The table below lists the distance to the site's neighbours and density of states near the Fermi level of 8 point defects in crystals that contain arsenic, all calculated with PBE in the unnamed plane-wave code.

| crystal | crystal structure | defect | mean distance to neighbours (Å) | DOS within 0.4 eV of the Fermi level (states/eV per atom) |
|---|---|---|---|---|
| Ta2AsP | Imm2 | Hf-doped, cell of 36 atoms | 2.62 | 0.22 |
| Sn4As3P | Pm-3m | Se-doped, cell of 32 atoms | 3.00 | 0.37 |
| ZnSiAs2 | R3m | 14.3% Ga | 2.47 | 0.18 |
| GaInSbAs | R3m | S-doped, cell of 28 atoms | 2.63 | 0.12 |
| BaPd2As2 | I4/mmm | Y-doped, cell of 25 atoms | 3.42 | 0.45 |
| ScBAs2 | Cm | Cd-doped, cell of 36 atoms | 3.08 | 0.29 |
| GaB2Sb2As | P3m1 | Si-doped, cell of 24 atoms | 2.55 | 0.19 |
| Cu6PtAs | Fm-3m | Cd-doped, cell of 32 atoms | 2.70 | 0.38 |

Among these crystals, ZnSiAs2 with 14.3% Ga has the smallest distance to the site's neighbours, 2.47 Å, while Y-doped BaPd2As2 has the largest distance to the site's neighbours, 3.42 Å. If you compare two crystals from the table, the one with the higher density of states near the Fermi level usually also has the larger distance to the site's neighbours. The tendency does not hold for Si-doped GaB2Sb2As and S-doped GaInSbAs. The density of states near the Fermi level of Si-doped GaB2Sb2As is higher, 0.19 states/eV per atom compared with 0.12 states/eV per atom, but its distance to the site's neighbours, 2.55 Å, is smaller than that of S-doped GaInSbAs, 2.63 Å.